This table covers 10 crystals that contain vanadium. Its columns hold the elastic constant C33 and density, which we obtain from PET-OMat-S calculations in UPET 0.3.1.

<table>
<tr><th>crystal</th><th>structure</th><th>C33 (GPa)</th><th>density (g/cm³)</th></tr>
<tr><td>V3Al3P8</td><td>R3</td><td>61</td><td>2.58</td></tr>
<tr><td>V2Al3As3</td><td>R32</td><td>134</td><td>5.32</td></tr>
<tr><td>VIn2CS</td><td>P-6m2</td><td>156</td><td>5.58</td></tr>
<tr><td>Ba2VBiO6</td><td>P4/mmm</td><td>224</td><td>6.81</td></tr>
<tr><td>Y3VO6</td><td>P-62m</td><td>253</td><td>3.97</td></tr>
<tr><td>TiV3Mn8</td><td>P-4m2</td><td>264</td><td>7.36</td></tr>
<tr><td>Ti2VMoSi8</td><td>P4/mmm</td><td>286</td><td>4.70</td></tr>
<tr><td>VMoAs2</td><td>P3m1</td><td>317</td><td>7.79</td></tr>
<tr><td>HfVMoC2</td><td>R3m</td><td>404</td><td>9.59</td></tr>
<tr><td>TiVWC2</td><td>R3m</td><td>415</td><td>9.07</td></tr>
</table>

On the whole, the crystals with the higher density also have the higher elastic constant C33. Ba2VBiO6 and Ti2VMoSi8 break the tendency. The density is higher for Ba2VBiO6 (6.81 g/cm³, against 4.70 g/cm³), while the elastic constant C33 is lower for Ba2VBiO6 (224 GPa, against 286 GPa). Compare also V2Al3As3 and Y3VO6: the density is 5.32 g/cm³ for V2Al3As3 and 3.97 g/cm³ for Y3VO6, so V2Al3As3 has the higher density. The elastic constant C33, however, is lower for V2Al3As3 (134 GPa) than for Y3VO6 (253 GPa). The density is highest for HfVMoC2 and lowest for V3Al3P8: 9.59 g/cm³ against 2.58 g/cm³. The 3 crystals that contain carbon have a mean density of 8.08 g/cm³, while the others average 5.50 g/cm³.